Listed below are the density and volume per atom of 10 crystals that contain niobium, as calculated in VASP with PBE.

```
crystal            density (g/cm³)  volume per atom (Å³)
ZrNbTe3 (P-62m)                5.4                 34.91
NbC2 (I4/mmm)                  6.7                  9.71
Nb2P3 (P6/mmm)                 4.8                 19.20
Ta2NbO2 (P-6m2)                8.5                 19.00
NbGa2N2 (P4/mmm)               4.5                 19.28
MgNb2O4 (F-43m)                4.0                 16.44
SrNb (rock salt)               4.7                 31.62
Sr2NbH4 (Fmmm)                 3.6                 17.71
KNb3 (Cu3Au type)              6.3                 20.86
NbIr (P4/mmm)                 14.8                 16.03
```

Within this table, the density and the volume per atom show no clear relation to each other. Density may be expressed as the ratio of the mean atomic mass to the volume per atom. When these quantities are given in u and Å³ respectively, the factor 1.6605 converts the result to g/cm³. Among these crystals, the density is highest for NbIr (14.8 g/cm³) and lowest for Sr2NbH4 (3.6 g/cm³).